Exercise: comparing surface energy and mean nearest-neighbour distance across films with (10-10) faces

In this exercise we look at 18 films with (10-10) faces. For each one, the surface energy and mean nearest-neighbour distance were calculated with PET-MAD-S 1.6+D3(BJ), using UPET.

| crystal | crystal structure | film | surface energy (J/m²) | mean nearest-neighbour distance (Å) |
|---|---|---|---|---|
| Al2Ga3SbAs3N3(10-10) | P31m | 10.3 Å | 0.08 | 2.0768 |
| LiBr(10-10) | wurtzite | 7.2 Å | 0.28 | 2.4284 |
| ZnBe3Cd2Te3Se3(10-10) | P31m | 6.1 Å | 0.48 | 2.3156 |
| Li2ZrF6(10-10) | P-31m | 4.3 Å | 0.51 | 1.9261 |
| Mg6Te5Se(10-10) | P-3m1 | 3.6 Å | 0.58 | 2.6460 |
| ZnS(10-10) | wurtzite | 9.8 Å | 0.66 | 2.2667 |
| Ga3As2P(10-10) | P6_3mc | 10.2 Å | 0.78 | 2.3713 |
| GaIn5P6(10-10) | P31m | 12.5 Å | 0.80 | 2.4587 |
| Ca2PbF6(10-10) | P-3m1 | 10.3 Å | 0.83 | 2.2814 |
| GaP(10-10) | wurtzite | 13.3 Å | 0.94 | 2.3156 |
| AlP(10-10) | wurtzite | 16.7 Å | 1.05 | 2.3306 |
| LiZnSb(10-10) | P6_3mc | 11.6 Å | 1.19 | 2.6281 |
| CaLiP(10-10) | P-62m | 12.0 Å | 1.30 | 2.6784 |
| CaAgP(10-10) | P-62m | 18.0 Å | 1.35 | 2.7113 |
| Al2GaInO6(10-10) | P-3m1 | 11.0 Å | 1.46 | 1.8863 |
| Zn3Si2GeN6(10-10) | P31m | 14.0 Å | 1.54 | 1.7765 |
| InCuO2(10-10) | R-3m | 6.8 Å | 1.71 | 1.8697 |
| GaN(10-10) | wurtzite | 11.2 Å | 2.09 | 1.8877 |

Reading down the mean nearest-neighbour distance column, CaAgP(10-10) has the largest value at 2.7113 Å, and Zn3Si2GeN6(10-10) has the smallest at 1.7765 Å. In this set of crystals, knowing the mean nearest-neighbour distance tells us little about the surface energy.